For 19 crystals of space group Fd-3m that contain oxygen I computed the formation energy and lattice parameter a using PBE+U as implemented in VASP 6.6.1. The values are collected below.

| crystal | formation energy (eV/atom) | a (Å) |
|---|---|---|
| Mn2Ni2O7 | −1.242 | 9.50 |
| Fe2Ir2O7 | −1.276 | 9.83 |
| Cr2Bi2O7 | −1.366 | 10.67 |
| Cr2Rh2O7 | −1.528 | 9.60 |
| V2Ir2O7 | −1.710 | 9.79 |
| LiCoO2 | −1.776 | 8.04 |
| Mn2Au2OF6 | −1.879 | 10.72 |
| Ni2Hg2OF6 | −1.908 | 10.51 |
| Mn2Sb2O7 | −1.946 | 10.29 |
| Mn2Cu2OF6 | −2.047 | 10.33 |
| Mn2Ag2OF6 | −2.086 | 10.69 |
| Zn2Ni2OF6 | −2.191 | 10.00 |
| Mn2Co2OF6 | −2.386 | 10.25 |
| Sm2Mn2O7 | −2.824 | 10.18 |
| Lu2Mn2O7 | −2.944 | 9.88 |
| Dy2V2O7 | −3.245 | 10.11 |
| Y2V2O7 | −3.245 | 10.11 |
| Tm2V2O7 | −3.264 | 10.03 |
| Gd2Ti2O7 | −3.724 | 10.27 |

In this set the lattice parameter a does not follow the formation energy in any clear way. The 4 crystals that contain vanadium have a mean formation energy of −2.866 eV/atom, the others one of −2.075 eV/atom. In the series Mn2Cu2OF6 −2.047 eV/atom, Mn2Ag2OF6 −2.086 eV/atom, Mn2Au2OF6 −1.879 eV/atom, where only one element changes down its group, the formation energy does not change in one direction.